We calculated the mean nearest-neighbour distances for 7 crystals of four elements and collected the results in the table below. The method was PBEsol, and the program was GPAW. The column with the mean atomic mass was taken from the formulas, not from the calculations.

| crystal | structure | mean atomic mass (u) | mean nearest-neighbour distance (Å) |
|---|---|---|---|
| TiCdCo6C2 | P4/mmm | 53.8 | 2.018 |
| TiAlCoRh | P4mm | 59.2 | 2.539 |
| K2AlTlBr6 | Fm-3m | 78.9 | 2.841 |
| Si3Ge3PbC | Pmm2 | 65.2 | 2.187 |
| Ge3PbTeSe3 | P4/mmm | 98.7 | 2.899 |
| TaCu3Te2Se2 | Cmm2 | 98.1 | 2.472 |
| AlIn2Sb2P | Imm2 | 88.5 | 2.619 |

The mean nearest-neighbour distance was largest for Ge3PbTeSe3 at 2.899 Å and smallest for TiCdCo6C2 at 2.018 Å. The mean nearest-neighbour distance and the mean atomic mass tended to move together. Crystals whose mean nearest-neighbour distance was larger mostly had a mean atomic mass that was higher. Not all crystals followed this. Compared with TaCu3Te2Se2, K2AlTlBr6 had a larger mean nearest-neighbour distance, 2.841 Å against 2.472 Å, and still a lower mean atomic mass, 78.9 u against 98.1 u.